Single layers that contain bromine: calculated mean nearest-neighbour distance and in-plane Young's modulus

For 14 single layers that contain bromine, the mean nearest-neighbour distance and in-plane Young's modulus were calculated with PET-MAD-S 1.6 using UPET, and the results are collected in the table below.

```
crystal,mean nearest-neighbour distance (Å),in-plane Young's modulus (N/m)
CuBr,2.48,24.9
ZnCdBr4,2.66,29.9
Mg3Br5Cl,2.61,35.1
Ti4BrN4Cl3,2.16,141.9
LiSbBr4,2.78,19.2
NbS2Br2,2.39,44.5
Hf4BrN4Cl3,2.29,138.8
MgBr2,2.68,34.2
Zr4BrN4Cl3,2.31,134.0
Mg3Br4Cl2,2.59,35.9
Sn4BrN4Cl3,2.28,132.1
Si4BrN4Cl3,1.99,245.1
CdBr2,2.79,26.0
Mg3BrCl5,2.52,38.9
```

Si4BrN4Cl3 tops the table for in-plane Young's modulus with 245.1 N/m, while LiSbBr4 comes last with 19.2 N/m. On the whole, the in-plane Young's modulus tends to fall as the mean nearest-neighbour distance rises.

Compare Mg3Br5Cl with CuBr: the former has the larger mean nearest-neighbour distance, at 2.61 Å against 2.48 Å, but its in-plane Young's modulus of 35.1 N/m is higher than the 24.9 N/m of CuBr. The mean in-plane Young's modulus is 158.4 N/m among the 5 crystals that contain nitrogen and 32.1 N/m among the rest.